This table covers 10 crystals of space group R-3m that contain silicon and gives formation energy and density of states near the Fermi level for each. The values come from PBEsol calculations run in GPAW.

| crystal | formation energy (eV/atom) | DOS within 0.2 eV of the Fermi level (states/eV per atom) |
|---|---|---|
| CoNiSi4 | −0.54 | 0.18 |
| NiIrSi4 | −0.49 | 0.22 |
| SrSi2 | −0.35 | 0.23 |
| TiNiSi4 | −0.42 | 0.34 |
| NiRuSi4 | −0.40 | 0.35 |
| Rh4SiAs | −0.55 | 0.52 |
| HfTaSi2 | −0.35 | 0.54 |
| VNiSi4 | −0.29 | 0.56 |
| CoPdMo2Si2 | 0.26 | 0.67 |
| Ir4SiGe | −0.20 | 0.87 |

- The highest formation energy belongs to CoPdMo2Si2 (0.26 eV/atom), and the lowest formation energy to Rh4SiAs (−0.55 eV/atom).
- Sort the rows by density of states near the Fermi level, and the formation energy mostly rises along with it.
- Compare Rh4SiAs with SrSi2. The density of states near the Fermi level is 0.52 states/eV per atom for Rh4SiAs and 0.23 states/eV per atom for SrSi2. The formation energy is −0.55 eV/atom and −0.35 eV/atom. So Rh4SiAs has the higher density of states near the Fermi level and yet the lower formation energy.